Here are the density, bulk modulus, longitudinal speed of sound and Young's modulus I calculated for 8 crystals that contain silicon, using LDA as implemented in CP2K.

| crystal | structure | density (g/cm³) | bulk modulus (GPa) | longitudinal speed of sound (km/s) | Young's modulus (GPa) |
|---|---|---|---|---|---|
| ZrSiO4 | F-43m | 2.219 | 111 | 7.9 | 55.6 |
| CaScSiH | P-6m2 | 2.648 | 64 | 6.3 | 77.4 |
| Si5Ge | P3m1 | 2.963 | 93 | 7.8 | 157.1 |
| Si6GeSn5 | Cm | 4.333 | 58 | 4.9 | 85.3 |
| Si3Ge4Sn | P-43m | 4.639 | 77 | 5.7 | 131.3 |
| Si4Ge6SnPb | Pmm2 | 5.311 | 72 | 5.1 | 122.7 |
| Si2Ge3Pb | Imm2 | 5.787 | 70 | 4.8 | 117.9 |
| CuAgHgSiTe4 | I-4 | 6.624 | 56 | 3.5 | 52.5 |

No crystal in the table has a density above that of CuAgHgSiTe4, which is 6.624 g/cm³, or below that of ZrSiO4, which is 2.219 g/cm³. The density and the longitudinal speed of sound broadly run against each other here, so that a higher density usually comes with a lower longitudinal speed of sound. An example that does not follow the pattern is Si5Ge, whose density of 2.963 g/cm³ exceeds the 2.648 g/cm³ of CaScSiH, while the longitudinal speed of sound of Si5Ge (7.8 km/s) is higher than that of CaScSiH (6.3 km/s).

Keep in mind that these calculations say nothing about whether every one of these crystals can be made, and some are known only on paper.